Below are the density and mean nearest-neighbour distance of 14 crystals that contain sulfur. All values were calculated with PBEsol, using VASP.

| crystal | structure | density (g/cm³) | mean nearest-neighbour distance (Å) |
|---|---|---|---|
| IrTeS | Cm | 9.71 | 2.449 |
| HfGeS | P4/nmm | 9.30 | 2.624 |
| TaNbW2S2O6 | Cm | 8.55 | 2.054 |
| Sn2Pb2TeSeS2 | Pc | 7.07 | 2.902 |
| Zn5PbTe5S | P3m1 | 5.82 | 2.587 |
| Cd5TeSe2S2 | I-4m2 | 5.43 | 2.606 |
| BaAg2GeSeS3 | Cm | 5.31 | 2.437 |
| NbS2 | I4_1/amd | 4.72 | 2.410 |
| FeCu6GeS8 | F-43m | 4.62 | 2.217 |
| AlAg2BS4 | I-4 | 4.37 | 2.117 |
| NbCu3S4 | P-43m | 4.28 | 2.316 |
| ZnS3 | P-4m2 | 3.88 | 2.338 |
| Na2SO4 | Fddd | 2.67 | 1.730 |
| K3NaH4S4 | P1 | 1.35 | 1.917 |

In the table, IrTeS has the highest density, at 9.71 g/cm³, and K3NaH4S4 has the lowest density, at 1.35 g/cm³. Crystals with a larger mean nearest-neighbour distance mostly have a higher density as well. Compare NbS2 with TaNbW2S2O6: the mean nearest-neighbour distance is 2.410 Å and 2.054 Å, so NbS2 has the larger mean nearest-neighbour distance. The density of NbS2 (4.72 g/cm³) is nevertheless lower than that of TaNbW2S2O6 (8.55 g/cm³). For IrTeS, the mean nearest-neighbour distance is 2.449 Å and the density is 9.71 g/cm³. For BaAg2GeSeS3, these are 2.437 Å and 5.31 g/cm³. The mean nearest-neighbour distance is nearly the same, the density clearly is not. These results do not establish that each crystal can be made. Some of the structures exist only on paper.